The table below lists the defect formation energy and maximum shift of a host atom of 11 point defects in crystals that contain hafnium, calculated with SevenNet-l3i5+D3(BJ) in SevenNet.

```
crystal     crystal structure                                                                  defect  defect formation energy (eV)  max. shift of a host atom (Å)
HfS2                CdI2 type                                       Hf interstitial, cell of 28 atoms                          −2.0                           0.27
HfSe2               CdI2 type  Hf vacancy, +1.5% biaxial strain in the (0001) plane, cell of 26 atoms                           6.2                           1.08
ZrHfSn2S8                P3m1                               S vacancy (site 2 of 8), cell of 35 atoms                           1.6                           0.68
Zr2Hf2Se7S                 Pm              Zr-on-Hf antisite (next to 1 S and 5 Se), cell of 24 atoms                           0.1                           0.03
ZrHf2GeO8               I-42m                                       Hf interstitial, cell of 25 atoms                           3.2                           0.86
ZrHfPb2O6                 R3m                                        H interstitial, cell of 31 atoms                           2.1                           0.16
ZrHf2TiO8                  Pm                              Hf vacancy (site 1 of 2), cell of 23 atoms                          16.3                           0.46
ZrHfO4                 I4_1/a                                     Zr-on-Hf antisite, cell of 24 atoms                           0.6                           0.03
HfSiO4                 Pmn2_1                                        O interstitial, cell of 49 atoms                           2.1                           0.86
Zr3HfO8                 I-42m                                       Zr interstitial, cell of 25 atoms                           3.3                           0.39
ZrHfSe3S                 P3m1                                      Se-on-S antisite, cell of 24 atoms                           0.5                           0.05
```

Of the crystals in the table, the Hf vacancy in ZrHf2TiO8 has the highest defect formation energy (16.3 eV) and the Hf interstitial in HfS2 the lowest defect formation energy (−2.0 eV). There is a general tendency for the defect formation energy to rise with the maximum shift of a host atom: a larger maximum shift of a host atom mostly goes with a higher defect formation energy.

Compare the Hf interstitial in HfS2 with the Zr-on-Hf antisite in ZrHfO4: the Hf interstitial in HfS2 has the larger maximum shift of a host atom (0.27 Å against 0.03 Å) but the lower defect formation energy (−2.0 eV against 0.6 eV). Averaged over the 4 crystals that contain sulfur, the defect formation energy is 0.1 eV. The remaining crystals average 4.8 eV.

We treat the defects as neutral and give their energies for exchange of atoms with the pure elements.